For 14 point defects in crystals that contain oxygen, the change in volume per atom and maximum atomic spin moment were obtained from r2SCAN calculations carried out with the unnamed plane-wave code, and the results are collected in the following table.

| crystal | crystal structure | defect | change in volume (%) | max. spin moment of an atom (μB) |
|---|---|---|---|---|
| BaCaW2O8 | I-4 | Y-doped, cell of 48 atoms | -1.194 | 0.15 |
| TiZnO3 | R3c | V-doped, cell of 40 atoms | -0.467 | 0.85 |
| SrTiO3 | I4/mcm | Ru-doped, cell of 40 atoms | 0.157 | 1.25 |
| La3Ni2O6 | I4/mmm | F-doped, cell of 33 atoms | 0.357 | 0.72 |
| Mg2ZnO3 | P-3m1 | N-doped, cell of 54 atoms | 0.517 | 0.62 |
| SiO2 | I-42d | 12.5% Fe | 0.740 | 3.10 |
| CoPtO2 | R-3m | 25% Ni | 0.994 | 1.33 |
| CaO | rock salt | 3.7% Ge | 3.515 | 0.85 |
| In2Ge2O7 | Fd-3m | P-doped, cell of 44 atoms | 4.160 | 0.29 |
| CsPH2O4 | P2_1/m | Si-doped, cell of 32 atoms | 4.674 | 0.14 |
| Mg6ZnCrO8 | P4/mmm | P-doped, cell of 32 atoms | 6.114 | 2.80 |
| Ca2SiO4 | I4/mmm | Sb-doped, cell of 35 atoms | 7.141 | 0.22 |
| CaMoO4 | I4_1/a | P-doped, cell of 24 atoms | 7.329 | 0.38 |
| SrSnO3 | Imma | 16.7% P | 15.308 | 0.54 |

No clear relation between the maximum atomic spin moment and the change in volume per atom appears in this table. The maximum atomic spin moment is largest for SiO2 with 12.5% Fe, with 3.10 μB, and smallest for Si-doped CsPH2O4, with 0.14 μB.